### Density and mean nearest-neighbour distance across crystals of three elements

I ran SevenNet-0 calculations in SevenNet 0.13.0 for 12 crystals of three elements, and the table collects their density and mean nearest-neighbour distance. The mean atomic mass is not a calculated result. It follows from the formula.

| crystal | structure | density (g/cm³) | mean atomic mass (u) | mean nearest-neighbour distance (Å) |
|---|---|---|---|---|
| Fe2TeSe | P-6m2 | 7.61 | 79.6 | 2.557 |
| CdCo3N | Pm-3m | 8.83 | 60.6 | 2.084 |
| Hf2Co21B6 | Fm-3m | 9.35 | 57.2 | 2.130 |
| BaSrO4 | Amm2 | 3.98 | 48.2 | 1.870 |
| BaPbH6 | R-3m | 5.27 | 43.8 | 2.007 |
| InAlN2 | Pmc2_1 | 5.38 | 42.5 | 1.977 |
| ZnCuO2 | R3m | 5.54 | 40.2 | 1.977 |
| Mn3CoB4 | Pm | 6.82 | 33.4 | 1.959 |
| NaNbO3 | P4/mbm | 4.37 | 32.8 | 2.117 |
| MgMnO2 | P3m1 | 3.49 | 27.8 | 2.032 |
| SiGeO4 | I-4m2 | 4.66 | 27.5 | 1.811 |
| ZnSO4 | F-43m | 2.22 | 26.9 | 1.548 |

Of all entries, Hf2Co21B6 has the highest density, at 9.35 g/cm³, and ZnSO4 has the lowest, at 2.22 g/cm³. Sorting by density puts the crystals roughly, but not exactly, in order of rising mean atomic mass.

One case against the trend: for Mn3CoB4 the density is 6.82 g/cm³ and the mean atomic mass is 33.4 u, for BaSrO4 the density is 3.98 g/cm³ and the mean atomic mass is 48.2 u. The higher density here comes with the lower mean atomic mass. Although the atoms of BaSrO4 are heavier than those of Mn3CoB4, BaSrO4 has the lower density, because its volume per atom is larger (20.1 Å³ against 8.1 Å³). Since density is mean atomic mass divided by volume per atom, this fully accounts for it. Hf2Co21B6 and Fe2TeSe likewise do not fit. Of the two, Hf2Co21B6 has the higher density, 9.35 g/cm³ as opposed to 7.61 g/cm³, yet I get a mean atomic mass of 57.2 u for Hf2Co21B6, which is lower than the 79.6 u of Fe2TeSe. Fe2TeSe has the heavier atoms and still the lower density. Density is the mean atomic mass over the volume per atom, and each atom of Fe2TeSe takes up more room, 17.4 Å³ compared with 10.2 Å³ for Hf2Co21B6. Averaged over the 3 crystals that contain cobalt, the density is 8.33 g/cm³, against 4.72 g/cm³ for the rest.